The table lists the mean nearest-neighbour distance and formation energy of 7 crystals that contain lead, calculated with PBEsol in VASP.

```json
[
  {"crystal": "Cs2CdPbF6 (R-3m)", "mean nearest-neighbour distance (Å)": 2.465, "formation energy (eV/atom)": -2.4819},
  {"crystal": "ScNbPb2O6 (Pmm2)", "mean nearest-neighbour distance (Å)": 2.038, "formation energy (eV/atom)": -2.3824},
  {"crystal": "ScPb2BiO6 (P4/mmm)", "mean nearest-neighbour distance (Å)": 2.197, "formation energy (eV/atom)": -1.6249},
  {"crystal": "CaSnPbCl6 (P312)", "mean nearest-neighbour distance (Å)": 2.767, "formation energy (eV/atom)": -1.5163},
  {"crystal": "BaSr2PbO (P4/mmm)", "mean nearest-neighbour distance (Å)": 2.826, "formation energy (eV/atom)": -1.4692},
  {"crystal": "TlPbBrCl2 (Pmma)", "mean nearest-neighbour distance (Å)": 2.942, "formation energy (eV/atom)": -0.9788},
  {"crystal": "V3Mn3SnPb (P-6m2)", "mean nearest-neighbour distance (Å)": 2.522, "formation energy (eV/atom)": 0.1217}
]
```

- Crystals with a higher formation energy tend to have a larger mean nearest-neighbour distance as well.
- One departure from this trend concerns V3Mn3SnPb and BaSr2PbO. Although the formation energy of V3Mn3SnPb is higher (0.1217 eV/atom versus −1.4692 eV/atom), its mean nearest-neighbour distance is smaller (2.522 Å versus 2.826 Å).
- TlPbBrCl2 has the largest mean nearest-neighbour distance in the table, at 2.942 Å, and ScNbPb2O6 the smallest, at 2.038 Å.